Sulfur interstitials and their maximum shift of a host atom and maximum gap near the Fermi level

In this section we compare 12 sulfur interstitials. With r2SCAN in VASP 6.6.1, we calculate their maximum shift of a host atom and maximum gap near the Fermi level, which the table lists.

```
crystal,crystal structure,defect,max. shift of a host atom (Å),max. gap near the Fermi level (eV)
Cd5Te2SeS2,R3m,"S interstitial, cell of 31 atoms",0.931,0.625
MgS,rock salt,"S interstitial, cell of 33 atoms",0.960,3.095
Sc2SO2,P6_3/mmc,"S interstitial, cell of 31 atoms",0.984,1.063
Sr4Se3S,Pm-3m,"S interstitial, cell of 33 atoms",0.998,2.606
Sn2Pb3S5,C2/m,"S interstitial, cell of 31 atoms",1.012,0.661
Zn4Te2SeS,P-42m,"S interstitial, cell of 33 atoms",1.024,1.789
MgCdS2,I-42d,"S interstitial, cell of 33 atoms",1.050,2.031
Cd5Te4S,R3m,"S interstitial, cell of 31 atoms",1.054,1.144
Cd2SeS,Cm,"S interstitial, cell of 37 atoms",1.140,1.057
Zn2Cd2Se3S,Pm,"S interstitial, cell of 33 atoms",1.143,1.477
Cd6SeS5,Cm,"S interstitial, cell of 25 atoms",1.206,1.181
Zn3SeS2,P3m1,"S interstitial, cell of 25 atoms",1.369,1.687
```

At 1.369 Å, the maximum shift of a host atom of the S interstitial in Zn3SeS2 is the largest maximum shift of a host atom in the table. The smallest maximum shift of a host atom belongs to the S interstitial in Cd5Te2SeS2, with 0.931 Å. For this set of crystals, knowing the maximum gap near the Fermi level tells us little about the maximum shift of a host atom. Averaged over the 3 crystals that contain zinc, the maximum shift of a host atom is 1.179 Å. For the remaining crystals, the mean is 1.037 Å.